Maximum shift of a host atom and outward shift of the neighbours of magnesium vacancies

The table below holds 8 magnesium vacancies. Its columns give the maximum shift of a host atom and outward shift of the neighbours. The values come from calculations with SevenNet-l3i5 in SevenNet.

<table>
<tr><th>crystal</th><th>crystal structure</th><th>defect</th><th>max. shift of a host atom (Å)</th><th>mean outward shift of neighbours (Å)</th></tr>
<tr><td>MgZnO2</td><td>P3m1</td><td>Mg vacancy, cell of 35 atoms</td><td>0.616</td><td>0.3</td></tr>
<tr><td>Mg2Zn3O5</td><td>R3m</td><td>Mg vacancy (site 1 of 2), cell of 29 atoms</td><td>0.312</td><td>0.3</td></tr>
<tr><td>RbMgF3</td><td>cubic perovskite</td><td>Mg vacancy, cell of 34 atoms</td><td>0.268</td><td>0.3</td></tr>
<tr><td>MgAlInO4</td><td>Imma</td><td>Mg vacancy, cell of 27 atoms</td><td>0.224</td><td>0.1</td></tr>
<tr><td>Mg2Zn4Te3Se3</td><td>P3m1</td><td>Mg vacancy (next to 3 Se and 1 Te), cell of 35 atoms</td><td>0.195</td><td>-0.1</td></tr>
<tr><td>Mg2Zn3SeS4</td><td>R3m</td><td>Mg vacancy (next to 3 S and 1 Se), cell of 29 atoms</td><td>0.185</td><td>-0.2</td></tr>
<tr><td>MgF2</td><td>P4_2/mnm</td><td>Mg vacancy, cell of 23 atoms</td><td>0.158</td><td>0.2</td></tr>
<tr><td>MgZn2S3</td><td>P3m1</td><td>Mg vacancy, cell of 23 atoms</td><td>0.154</td><td>-0.1</td></tr>
</table>

The outward shift of the neighbours and the maximum shift of a host atom tend to go together. A larger outward shift of the neighbours mostly comes with a larger maximum shift of a host atom. Compare the Mg vacancy in MgF2 with the Mg vacancy in Mg2Zn4Te3Se3. The outward shift of the neighbours of the Mg vacancy in MgF2 is larger, 0.2 Å against -0.1 Å. But the maximum shift of a host atom of the Mg vacancy in MgF2 is smaller, 0.158 Å against 0.195 Å. The range of the maximum shift of a host atom runs from 0.154 Å for the Mg vacancy in MgZn2S3 to 0.616 Å for the Mg vacancy in MgZnO2.